Crystals of space group P3m1 and their calculated Young's modulus and elastic constant C33

Calculations with PBE, carried out in the unnamed code, provide the Young's modulus and elastic constant C33 of the 6 crystals of space group P3m1 listed in the table below.

```
crystal      Young's modulus (GPa)  C33 (GPa)
RbTlSnF6                     16.41         25
Zn3CdSe2S2                   64.07        113
Al3GaIn2As6                  83.36        127
Al3GaIn2P6                  101.43        154
YAlInN3                     209.46        362
Al3GaIn2N6                  213.53        328
```

A tendency can be observed for the Young's modulus to be higher in crystals whose elastic constant C33 is higher, though not without exceptions. Compared with Al3GaIn2N6, YAlInN3 has the higher elastic constant C33 (362 GPa against 328 GPa) and nevertheless the lower Young's modulus (209.46 GPa against 213.53 GPa), contrary to the tendency. Among these crystals, the Young's modulus is highest for Al3GaIn2N6 (213.53 GPa) and lowest for RbTlSnF6 (16.41 GPa).